### Calculated formation energy, mean nearest-neighbour distance and effective hole mass of crystals that contain zirconium

We calculated the formation energy, mean nearest-neighbour distance and effective hole mass of 6 crystals that contain zirconium. The method was PBEsol, and the program was VASP 6.6.1. The mean atomic mass is not a calculated result. It follows from the formula.

```json
[
  {"crystal": "ZrHf5N8 (R-3m)", "mean atomic mass (u)": 78.3, "formation energy (eV/atom)": -1.77, "mean nearest-neighbour distance (Å)": 2.10, "hole mass (mₑ)": 0.6},
  {"crystal": "Zr2SnPb3O9 (P4mm)", "mean atomic mass (u)": 71.1, "formation energy (eV/atom)": -2.21, "mean nearest-neighbour distance (Å)": 2.14, "hole mass (mₑ)": 0.8},
  {"crystal": "ZrHf2TiO8 (P2/m)", "mean atomic mass (u)": 52.0, "formation energy (eV/atom)": -3.45, "mean nearest-neighbour distance (Å)": 2.03, "hole mass (mₑ)": 2.0},
  {"crystal": "Zr2HfSnO8 (I-4)", "mean atomic mass (u)": 50.6, "formation energy (eV/atom)": -3.10, "mean nearest-neighbour distance (Å)": 2.04, "hole mass (mₑ)": 1.5},
  {"crystal": "BaZrFe2O6 (R3)", "mean atomic mass (u)": 43.6, "formation energy (eV/atom)": -2.24, "mean nearest-neighbour distance (Å)": 2.03, "hole mass (mₑ)": 2.8},
  {"crystal": "BaSc2ZrO6 (R32)", "mean atomic mass (u)": 41.4, "formation energy (eV/atom)": -3.28, "mean nearest-neighbour distance (Å)": 2.06, "hole mass (mₑ)": 1.0}
]
```

The table shows a trend. When the effective hole mass is larger, the mean nearest-neighbour distance is mostly smaller. Compare Zr2SnPb3O9 and ZrHf5N8: effective hole mass 0.8 mₑ and 0.6 mₑ, mean nearest-neighbour distance 2.14 Å and 2.10 Å. Here the crystal with the larger effective hole mass has the larger mean nearest-neighbour distance, against the trend.